**Computed values of density of states near the Fermi level and lattice parameter c for crystals of space group P2/m that contain tungsten**

In the table that follows, 8 crystals of space group P2/m that contain tungsten are listed together with their density of states near the Fermi level and lattice parameter c, as calculated with PBEsol in SIESTA. The calculations do not establish that every one of these crystals can be made, and a number of them exist only on paper.

```
crystal  DOS within 0.2 eV of the Fermi level (states/eV per atom)  c (Å)
RuW3                                                          0.85   5.17
WMo3                                                          0.58   5.21
TaW3                                                          0.35   5.27
VWCN                                                          0.32   5.34
NaCrWS4                                                       0.26   7.45
NbW3                                                          0.38   5.28
AlWMo2                                                        0.70   5.28
TiWCN                                                         0.51   5.30
```

- Of all entries, the density of states near the Fermi level of RuW3 is the highest, with 0.85 states/eV per atom. The density of states near the Fermi level of NaCrWS4 is the lowest, with 0.26 states/eV per atom.
- Crystals with a larger lattice parameter c tend to have a lower density of states near the Fermi level.
- The tendency does not hold for TiWCN and TaW3. Here TiWCN has the larger lattice parameter c (5.30 Å, against 5.27 Å for TaW3), but its density of states near the Fermi level, 0.51 states/eV per atom, is higher than the 0.35 states/eV per atom found for TaW3.
- A nearly equal lattice parameter c is found for RuW3 (5.17 Å) and WMo3 (5.21 Å), whereas the density of states near the Fermi level is 0.85 states/eV per atom for the former and 0.58 states/eV per atom for the latter.